## Results for films with (100) faces: minimum direct gap, ionisation energy and electron affinity

For 13 films with (100) faces, we calculated the minimum direct gap, ionisation energy and electron affinity with vdW-DF-cx, using SIESTA. The results are collected in the following table. For the geometry, we used structures that had already been relaxed with PBE.

| crystal | crystal structure | film | minimum direct gap (eV) | ionisation energy (eV) | electron affinity (eV) |
|---|---|---|---|---|---|
| SiGe(100) | Pmma | 7.9 Å, H-capped | 1.374 | 4.7 | 3.3 |
| BaClF(100) | P4/nmm | 11.1 Å | 5.560 | 5.9 | 0.4 |
| KMgSb(100) | P4/nmm | 14.5 Å | 1.109 | 3.3 | 2.2 |
| Mg4ZnS5(100) | C2/m | 5.3 Å | 1.653 | 5.0 | 3.4 |
| HfO2(100) | P4_2/nmc | 19.7 Å | 3.833 | 5.7 | 1.9 |
| ZrTiO4(100) | P-42_1m | 9.5 Å | 2.872 | 7.3 | 4.4 |
| In3SbAsP(100) | Imm2 | 6.6 Å | 0.647 | 4.6 | 4.4 |
| GeSnO4(100) | Cmmm | 13.1 Å | 0.576 | 7.9 | 7.3 |
| In4SeS5(100) | C2 | 14.6 Å | 0.503 | 5.9 | 5.4 |
| In3AsP2(100) | I-4m2 | 4.3 Å | 1.706 | 5.2 | 3.5 |
| Al4InSb5(100) | Imm2 | 8.9 Å | 0.888 | 4.8 | 3.9 |
| AlGa2SbAs2(100) | I-4m2 | 4.2 Å | 1.146 | 4.9 | 3.7 |
| Pb5Te4Se(100) | C2/m | 6.6 Å | 0.602 | 4.5 | 3.9 |

Of all crystals here, In4SeS5(100) comes out with the smallest minimum direct gap, 0.503 eV. At the other end is BaClF(100), with 5.560 eV. The electron affinity and the minimum direct gap tend to move in opposite directions: where the electron affinity is larger, the minimum direct gap is usually smaller. An exception: ZrTiO4(100) has an electron affinity of 4.4 eV and KMgSb(100) one of 2.2 eV, so the electron affinity of ZrTiO4(100) is larger. Even so, the minimum direct gap of ZrTiO4(100) (2.872 eV) is larger than that of KMgSb(100) (1.109 eV).